Using LAMMPS with EAM, we obtained the mean nearest-neighbour distance, shear modulus and bulk modulus of 10 crystals of space group C2/m that contain platinum, listed below.

```
crystal,mean nearest-neighbour distance (Å),shear modulus (GPa),bulk modulus (GPa)
Al2Cu2Pt,2.6305,38.38,122.5
Cu5Pt,2.5305,53.33,140.7
Fe3Ni2Pt,2.5035,46.45,161.8
Fe3Ni8Pt,2.4904,66.97,172.1
Ni12PdPt2,2.4929,66.70,178.4
FeCo3Ni3Pt,2.5127,62.26,185.4
Ni2PdPt,2.5963,57.07,197.3
Co3Ni3Pt2,2.5419,62.82,198.1
TaPt5,2.7672,34.73,227.4
Au2PdPt12,2.7607,49.63,244.6
```

The shear modulus is highest for Fe3Ni8Pt (66.97 GPa) and lowest for TaPt5 (34.73 GPa). As a general tendency, the mean nearest-neighbour distance is smaller in crystals whose shear modulus is higher. Ni2PdPt and Fe3Ni2Pt go against this trend: Ni2PdPt has the higher shear modulus of the two (57.07 GPa against 46.45 GPa), yet its mean nearest-neighbour distance is larger (2.5963 Å against 2.5035 Å). The 6 crystals that contain nickel have a mean shear modulus of 60.38 GPa, compared with 44.02 GPa for the rest.